Formation energy and density of crystals of space group R32

For 18 crystals of space group R32, the table gives the formation energy and density that PET-MAD-S 1.6 calculations in UPET yield. The calculations do not produce the mean atomic mass. It follows from the formula.

```
crystal    mean atomic mass (u)  formation energy (eV/atom)  density (g/cm³)
VW2N3                        77                       −0.64             13.2
Ta2VN3                       76                       −1.37             12.4
Zr3W3Sb2                    134                       −0.03             11.7
InPd5                       108                       −0.32             11.4
TaMo2N3                      69                       −0.73             11.1
WMo2C3                       69                       −0.19             10.9
TaNb2N3                      68                       −1.37             10.4
Zr3Mo3Bi2                   122                       −0.01             10.4
Lu2Mg                       125                        0.04              7.8
In5Sn                       115                        0.05              7.3
Zr3TeS2                      78                       −1.50              6.4
AlInSe3                      76                       −0.76              5.4
Si5Sn                        43                        0.64              4.1
Ba3SrSi8                     60                       −0.43              4.0
Ca2Si3C                      29                       −0.16              2.8
Ca2Si3B                      29                       −0.34              2.6
Li5Sb                        26                       −0.37              2.4
LiMg2                        19                       −0.03              1.4
```

We find no clear pattern between the formation energy and the density in these crystals. The formation energy ranges from −1.50 eV/atom for Zr3TeS2 to 0.64 eV/atom for Si5Sn.